The table lists the density of states near the Fermi level and net spin moment per atom of 10 single layers that contain selenium, as calculated with PBE in SIESTA.

| crystal | DOS within 0.2 eV of the Fermi level (states/eV per atom) | net moment per atom (μB) |
|---|---|---|
| MnSeS | 0.2 | 0.99 |
| Mn2TeSe | 0.7 | 0.77 |
| CrSeS | 0.7 | 0.74 |
| VSe2 | 0.5 | 0.33 |
| HfVTe2Se2 | 0.5 | 0.23 |
| ZrHfMoSe6 | 0.4 | 0.22 |
| HfVSe4 | 0.5 | 0.19 |
| VSnSe4 | 0.5 | 0.15 |
| VWTeSe3 | 0.4 | 0.13 |
| ZrHfVSe6 | 0.5 | 0.13 |

The mean net spin moment per atom is 0.19 μB for the 6 crystals that contain vanadium and 0.68 μB for all others. When the density of states near the Fermi level and the net spin moment per atom are compared across the table, no consistent relation is found.